### Electron affinity and ionisation energy for a set of films with (11-20) faces that contain nitrogen

Here you will find 12 films with (11-20) faces that contain nitrogen with their electron affinity and ionisation energy, each value calculated using PBEsol as implemented in the unnamed plane-wave code.

```
crystal           crystal structure                    film  electron affinity (eV)  ionisation energy (eV)
GaIn3AsN3(11-20)               P3m1                   7.1 Å                    4.50                     4.6
MgCN2(11-20)               P6_3/mmc                   4.9 Å                    2.17                     4.9
In3AsPN(11-20)                 P3m1                   8.0 Å                    4.50                     5.1
GaN(11-20)                 wurtzite                   8.0 Å                    4.17                     5.9
Mg3N2(11-20)                   R-3c                  10.8 Å                    2.47                     3.0
AlBN2(11-20)                    R3m                   8.5 Å                    2.65                     5.1
ScAl2B3N6(11-20)                  –  8 Å, Sc at the surface                    1.29                     3.2
Li5NCl2(11-20)                 R-3m                   3.6 Å                    1.92                     3.0
GaIn3N4(11-20)                  R3m                   8.6 Å                    4.75                     5.2
Sc2AlInN4(11-20)               R-3m                   4.7 Å                    3.46                     3.9
YScInN3(11-20)                 P3m1                   5.0 Å                    3.16                     3.6
ScGa2InN4(11-20)               P3m1                   6.7 Å                    3.57                     5.1
```

Of all entries, GaIn3N4(11-20) has the largest electron affinity (4.75 eV) and ScAl2B3N6(11-20) has the smallest electron affinity (1.29 eV). By and large, the electron affinity and the ionisation energy rise together here: where the electron affinity is larger, the ionisation energy is usually higher too. GaIn3AsN3(11-20) runs against this trend. Its electron affinity is larger than that of AlBN2(11-20) (4.50 eV against 2.65 eV), yet its ionisation energy is lower (4.6 eV against 5.1 eV). Among these crystals, 6 contain indium. Their mean electron affinity is 3.99 eV, while the rest have a mean electron affinity of 2.44 eV.